# Computed density and volume per atom of crystals that contain tungsten

I calculated the density and volume per atom of 17 crystals that contain tungsten with PBEsol in SIESTA 5.4.2, and the results are in the table below. The mean atomic mass is given by the formula alone, so it is not a calculated result.

| crystal | structure | density (g/cm³) | volume per atom (Å³) | mean atomic mass (u) |
|---|---|---|---|---|
| Sr2ZnWO6 | Fm-3m | 6.907 | 12.51 | 52.0 |
| TiRuW2O8 | P2/m | 8.285 | 10.77 | 53.7 |
| ZnCdW2O8 | P2 | 7.910 | 11.78 | 56.1 |
| TiAl4W | Fdd2 | 5.113 | 18.38 | 56.6 |
| BaSrZnWO6 | F-43m | 7.329 | 12.92 | 57.0 |
| Cd2WGeO6 | R3 | 7.128 | 13.45 | 57.7 |
| CrWN2 | P3m1 | 12.146 | 9.02 | 66.0 |
| VW2MoC4 | Pmm2 | 11.663 | 10.01 | 70.3 |
| LuWO4 | Cmmm | 9.365 | 12.49 | 70.5 |
| Zr2TaWC4 | C2/m | 10.701 | 11.55 | 74.4 |
| W2Se3O3 | Cmmm | 6.611 | 20.49 | 81.6 |
| WP2 | Cmc2_1 | 9.331 | 14.58 | 81.9 |
| TaWN2 | Pmm2 | 15.711 | 10.38 | 98.2 |
| TaWSi2 | R-3m | 10.881 | 16.06 | 105.2 |
| TaNbWMo3 | Cmm2 | 12.795 | 16.13 | 124.3 |
| Nb4W3 | R3m | 12.714 | 17.22 | 131.9 |
| AuW3 | Fm-3m | 19.185 | 16.20 | 187.1 |

Looking down the columns, the crystals with the higher density usually also have the higher mean atomic mass. This does not hold for TiRuW2O8 and W2Se3O3. Although TiRuW2O8 has a higher density, 8.285 g/cm³ against 6.611 g/cm³, its mean atomic mass of 53.7 u is lower than the 81.6 u of W2Se3O3. W2Se3O3 is the less dense of the two even though its atoms are heavier, because they take up more room: a volume per atom of 20.49 Å³ against 10.77 Å³ for TiRuW2O8. Of all the crystals here, AuW3 has the highest density (19.185 g/cm³), while TiAl4W has the lowest (5.113 g/cm³).